What follows is a table of elastic constant C11, density and bulk modulus for 11 crystals of space group R-3, all of it calculated with PET-OMat-S in UPET 0.3.1.

```
crystal       C11 (GPa)  density (g/cm³)  bulk modulus (GPa)
PdPt3Bi8           88.6            12.30                  68
Hf3Ni4            212.3            12.06                 157
Mn3RuTe8          200.0             8.21                  96
Li2IrOsO6         276.6             8.13                 164
Mn3RuSe8          301.9             7.39                 150
Ba2Zr2Hf3O12      261.4             7.17                 122
VCrTe3             78.2             6.54                  48
Mn3RuS8           388.2             5.17                 214
TiZnO3            305.4             5.00                 169
NaNbO3            182.4             4.02                  75
Li3CoF6            86.4             3.14                  51
```

The elastic constants C11 range from 78.2 GPa for VCrTe3 up to 388.2 GPa for Mn3RuS8. I see a general tendency for the bulk modulus to be higher when the elastic constant C11 is higher. It is a tendency, not a law. The rule does not hold for Mn3RuSe8 compared with Hf3Ni4. Its elastic constant C11 is higher (301.9 GPa versus 212.3 GPa), but its bulk modulus is lower (150 GPa versus 157 GPa). Here only one element changes, going down a group, and the elastic constant C11 drops at each step: Mn3RuS8 388.2 GPa, Mn3RuSe8 301.9 GPa, Mn3RuTe8 200.0 GPa.